The formation energy and mean nearest-neighbour distance in the following table are calculated values. They were obtained with r2SCAN in VASP 6.6.1 for 15 crystals that contain nickel. The column with the mean atomic mass was not calculated in the simulations but taken from the formula of each crystal.

| crystal | mean atomic mass (u) | formation energy (eV/atom) | mean nearest-neighbour distance (Å) |
|---|---|---|---|
| In3Ni2Pd (Cmmm) | 94.71 | -0.3203 | 2.6587 |
| Al8CoNi4Pt (P2/m) | 50.33 | -0.6828 | 2.4166 |
| Ni4Pd3SiGe4 (I4mm) | 72.72 | -0.2813 | 2.4145 |
| Ba2NiF6 (I4/mmm) | 49.70 | -3.5720 | 2.2511 |
| Co4NiCuS8 (F-43m) | 43.89 | -0.5437 | 2.2081 |
| Mg2Co3Ni3C2 (P-4m2) | 42.55 | -0.0464 | 2.0301 |
| Ni3RuSi4 (R3) | 48.69 | -0.4969 | 2.3572 |
| Ta2Ni (I4/mcm) | 140.20 | -0.2375 | 2.5579 |
| Cr3NiPb4 (P-3m1) | 130.44 | 0.3215 | 2.7526 |
| Ni2Ge (P6_3/mmc) | 63.34 | -0.2502 | 2.3712 |
| Ni4SiSn3 (Pm) | 77.37 | -0.1935 | 2.4187 |
| VNi4Mo (Pmmm) | 63.61 | -0.1322 | 2.4961 |
| ZrNi (CsCl type) | 74.96 | -0.3331 | 2.7649 |
| Al4Ni3Pt (P4/mmm) | 59.89 | -0.7645 | 2.5056 |
| CoNi2Mo2Si4 (P3m1) | 53.40 | -0.0626 | 2.3323 |

As a tendency, a crystal with a higher mean atomic mass also has a larger mean nearest-neighbour distance. Ni4Pd3SiGe4 and Al4Ni3Pt go against this tendency. The mean atomic mass is 72.72 u for Ni4Pd3SiGe4 and 59.89 u for Al4Ni3Pt, so it is higher for Ni4Pd3SiGe4, but the mean nearest-neighbour distance of Ni4Pd3SiGe4 is smaller: 2.4145 Å compared with 2.5056 Å.

Likewise, Ta2Ni has a higher mean atomic mass than ZrNi (140.20 u and 74.96 u), although the mean nearest-neighbour distance of Ta2Ni, 2.5579 Å, is smaller than the 2.7649 Å found for ZrNi. The mean nearest-neighbour distance ranges from 2.0301 Å for Mg2Co3Ni3C2 to 2.7649 Å for ZrNi.